Defect formation energy and density of states near the Fermi level of point defects in crystals that contain carbon

Here are 15 point defects in crystals that contain carbon. The columns show defect formation energy and density of states near the Fermi level. These are calculated values. The method is PBEsol, and the program is VASP.

| crystal | crystal structure | defect | defect formation energy (eV) | DOS within 0.4 eV of the Fermi level (states/eV per atom) |
|---|---|---|---|---|
| HfC | I4/mmm | Hf vacancy, +0.5% biaxial strain in the (001) plane, cell of 31 atoms | 9.539 | 0.25 |
| Nb2AlC | P6_3/mmc | Al-on-C antisite, cell of 32 atoms | 6.042 | 0.37 |
| Ta2WMoC4 | Amm2 | Ta vacancy (site 1 of 2), cell of 23 atoms | 5.158 | 0.43 |
| HfTiCN | P4/mmm | N vacancy, cell of 31 atoms | 2.844 | 0.27 |
| Ti2CN | R-3m | N vacancy, cell of 27 atoms | 2.693 | 0.29 |
| LiB2C4 | Amm2 | C vacancy (site 1 of 3), cell of 27 atoms | 2.169 | 0.09 |
| Si3GeC2 | Pmm2 | C vacancy (site 1 of 3), cell of 23 atoms | 2.001 | 0.18 |
| Hf4CN2 | Cmme | C-on-N antisite (site 2 of 2), cell of 28 atoms | 1.967 | 0.46 |
| Zr2HfCN2 | P-3m1 | C vacancy, cell of 23 atoms | 1.654 | 0.29 |
| ZrTa4C5 | I4/m | O interstitial, cell of 31 atoms | 1.587 | 0.28 |
| ZrHf4C5 | R-3m | C vacancy (site 3 of 3), cell of 29 atoms | 1.145 | 0.15 |
| Zr2AlC | P6_3/mmc | Zr-on-Al antisite, cell of 32 atoms | 0.913 | 0.48 |
| Zr4WC5 | R-3m | H interstitial, cell of 31 atoms | 0.564 | 0.20 |
| HfMoCN | P3m1 | Hf-on-Mo antisite, cell of 36 atoms | -0.239 | 0.41 |
| SnGeSiC | P3m1 | Sn vacancy (site 2 of 3), cell of 35 atoms | -1.262 | 0.14 |

In this set, the density of states near the Fermi level does not follow the defect formation energy in any clear way. The top value of the defect formation energy belongs to the Hf vacancy in HfC: 9.539 eV. The bottom value belongs to the Sn vacancy in SnGeSiC: -1.262 eV. Each defect is neutral. The energies assume that atoms go to or come from the pure elements.